## Table of surface energy and mean nearest-neighbour distance for films that contain iridium

I ran PET-OMat-S calculations in UPET for 15 films that contain iridium, and the table collects their surface energy and mean nearest-neighbour distance.

| crystal | crystal structure | film | surface energy (J/m²) | mean nearest-neighbour distance (Å) |
|---|---|---|---|---|
| IrRu(11-20) | WC type | 8.1 Å | 3.1 | 2.5972 |
| IrSn4(110) | Ccce | 5.6 Å | 0.5 | 2.6736 |
| Al2CuIr(110) | Cmme | 6.5 Å | 1.5 | 2.5296 |
| ZnIr2B2(101) | I4/mmm | 5.8 Å | 1.8 | 2.1565 |
| ZrIr3(111) | Cu3Au type | 13.8 Å | 2.1 | 2.7671 |
| HfIrSi2(110) | Pmn2_1 | 9.9 Å | 1.3 | 2.4949 |
| Mn3Ir(10-10) | P6_3/mmc | 4.4 Å | 2.7 | 2.3580 |
| Ga3Co2Ir(110) | P4/mmm | 8.3 Å | 1.3 | 2.4869 |
| IrMo(100) | Pmma | 13.4 Å | 2.3 | 2.6631 |
| NiIrSiGe(100) | Pmn2_1 | 3.5 Å | 1.2 | 2.3391 |
| In2Ir(110) | antifluorite | 6.7 Å | 0.9 | 2.7384 |
| TiIrSi2(100) | Pmn2_1 | 3.9 Å | 1.4 | 2.4701 |
| IrO2(100) | rutile | 6.7 Å | 1.8 | 1.9704 |
| YCoIrSi2(100) | I-4m2 | 4.0 Å | 1.9 | 2.3818 |
| Ir2P(111) | antifluorite | 9.7 Å | 1.9 | 2.3955 |

Surface energy ranges from 0.5 J/m² for IrSn4(110) up to 3.1 J/m² for IrRu(11-20). Knowing the mean nearest-neighbour distance of a crystal here tells you little about its surface energy. I would not tell IrSn4(110) and IrMo(100) apart by mean nearest-neighbour distance (2.6736 Å and 2.6631 Å), but their surface energy values, 0.5 J/m² and 2.3 J/m², differ clearly.